The table lists the distance to the site's neighbours and change in volume per atom of 13 point defects in crystals that contain phosphorus. All values were calculated with PBE in the unnamed plane-wave code.

```
crystal     crystal structure                                                                defect  mean distance to neighbours (Å)  change in volume (%)
Ga4As3P                   R3m  Fe-doped, −0.5% biaxial strain in the (0001) plane, cell of 32 atoms                            2.370                 −0.19
AlGaPN                     Pm                                                               8.33% C                            2.027                 −0.19
Ga2InAs2P                P3m1                                                               5.56% S                            2.590                  0.12
InTlP2S7                   C2                                                              16.7% Ge                            2.246                  0.18
KCrP2S7                    C2                                                              4.76% As                            2.286                  0.62
NbP                    I4_1md                                            Zr-doped, cell of 36 atoms                            2.598                  0.91
LaFe4P12                 Im-3                                            Se-doped, cell of 34 atoms                            2.389                  0.97
InTlP2                     Cm                     12.5% Ge, −2% biaxial strain in the (11-20) plane                            2.620                  1.04
BP                       R-3m                                                              6.25% Ge                            2.119                  1.24
Ru2SbP                 Pmn2_1                                                              12.5% Se                            2.577                  1.47
In4As3P                  Cmm2                                                              8.33% Sn                            2.793                  1.49
GaInAsP                  C222   Sn-doped, −2.4% biaxial strain in the (110) plane, cell of 32 atoms                            2.622                  1.75
Cd2Sn2AsP3                 C2                                                              16.7% Se                            2.769                  3.73
```

Crystals that contain gallium: 4 entries, mean change in volume per atom 0.37 %. All others: mean change in volume per atom 1.29 %. There is a positive tendency. Where the change in volume per atom is larger, the distance to the site's neighbours is mostly larger too. An exception: BP with 6.25% Ge has a larger change in volume per atom than Ga2InAs2P with 5.56% S (1.24 % against 0.12 %). Its distance to the site's neighbours is smaller all the same (2.119 Å against 2.590 Å).